# Mean nearest-neighbour distance and Fermi velocity for crystals with the Heusler structure

The table lists mean nearest-neighbour distance and Fermi velocity for 11 crystals with the Heusler structure, calculated with PBEsol in VASP.

| crystal | mean nearest-neighbour distance (Å) | mean Fermi velocity (×10⁵ m/s) |
|---|---|---|
| Eu2AuGe | 3.1552 | 0.797 |
| TmInFe2 | 2.7657 | 1.504 |
| NiRh2Sn | 2.6452 | 1.869 |
| LiTiAg2 | 2.7393 | 2.958 |
| BeCo2Si | 2.2978 | 3.316 |
| HfNi2Sn | 2.6817 | 3.999 |
| CuRh2Sn | 2.6544 | 5.253 |
| AgPd2Ge | 2.6940 | 6.972 |
| Zn2NiAu | 2.5972 | 8.284 |
| InAuPd2 | 2.7681 | 8.985 |
| MgCdAg2 | 2.8520 | 13.763 |

Mean nearest-neighbour distance: maximum 3.1552 Å (Eu2AuGe), minimum 2.2978 Å (BeCo2Si). Mean nearest-neighbour distance and Fermi velocity show no clear relation in this table. TmInFe2 and InAuPd2 have nearly the same mean nearest-neighbour distance (2.7657 Å and 2.7681 Å) but clearly different Fermi velocities (1.504 ×10⁵ m/s and 8.985 ×10⁵ m/s).